## Point defects in crystals that contain vanadium: calculated density of states near the Fermi level, change in volume per atom and distance to the site's neighbours

The table lists density of states near the Fermi level, change in volume per atom and distance to the site's neighbours for 9 point defects in crystals that contain vanadium. All values were calculated with r2SCAN in the unnamed code.

```
crystal	crystal structure	defect	DOS within 0.4 eV of the Fermi level (states/eV per atom)	change in volume (%)	mean distance to neighbours (Å)
VIr	P4/mmm	Co-doped, cell of 32 atoms	1.0	-0.9	2.623
V3Co	Pm-3n	W-doped, cell of 32 atoms	1.0	0.8	2.709
VPt3	I4/mmm	16.7% Au	0.7	2.0	2.780
TiVRuC	P-3m1	12.5% Ir	0.7	0.1	2.790
V3Al2WC2	P3m1	Mn-doped, cell of 32 atoms	0.5	0.0	2.039
V2CoNiSi2	P-4m2	Cr-doped, cell of 24 atoms	0.5	0.1	2.589
VO2	Pnma	25% Ru	0.4	2.5	2.003
VGaC2	P3m1	Hg-doped, cell of 32 atoms	0.3	-0.8	2.565
Ta3V3B4	P2/m	12.5% N	0.3	-0.9	2.167
```

Between the density of states near the Fermi level and the change in volume per atom, this table shows no clear connection.